# Density of states near the Fermi level and Fermi velocity of crystals of two elements

For 15 crystals of two elements, the density of states near the Fermi level and Fermi velocity listed here come from calculations with MS2, carried out in VASP. These calculations started from structures already relaxed with PBEsol.

| crystal | DOS within 0.2 eV of the Fermi level (states/eV per atom) | mean Fermi velocity (×10⁵ m/s) |
|---|---|---|
| VNi2 (Immm) | 0.816 | 3.61 |
| CuRu (R-3m) | 1.063 | 4.12 |
| AgW (Cmme) | 0.477 | 5.71 |
| FePt2 (I4/mmm) | 0.599 | 5.96 |
| NaCd (Pmmn) | 0.380 | 9.45 |
| MnAs (NiAs type) | 0.548 | 4.29 |
| ZnNi (P4/mmm) | 0.312 | 6.99 |
| CuRu (Cmmm) | 1.256 | 3.64 |
| SbO2 (fluorite) | 0.463 | 3.91 |
| CoPt (R-3m) | 1.094 | 4.05 |
| MgAl (R-3m) | 0.419 | 11.53 |
| SiC (WC type) | 0.266 | 11.12 |
| FeCo (CsCl type) | 0.581 | 4.72 |
| Cu3Pt (R-3m) | 0.331 | 8.74 |
| MnAs (P6_3/mmc) | 0.617 | 4.41 |

The Fermi velocity and the density of states near the Fermi level tend to pull in opposite directions: where the Fermi velocity is higher, the density of states near the Fermi level is usually lower. The comparison between FePt2 and SbO2 breaks the pattern. The Fermi velocity is 5.96 ×10⁵ m/s for FePt2 and 3.91 ×10⁵ m/s for SbO2, but the density of states near the Fermi level of FePt2, 0.599 states/eV per atom, is higher than the 0.463 states/eV per atom found for SbO2. The Fermi velocity spans a range from 3.61 ×10⁵ m/s for VNi2 up to 11.53 ×10⁵ m/s for MgAl.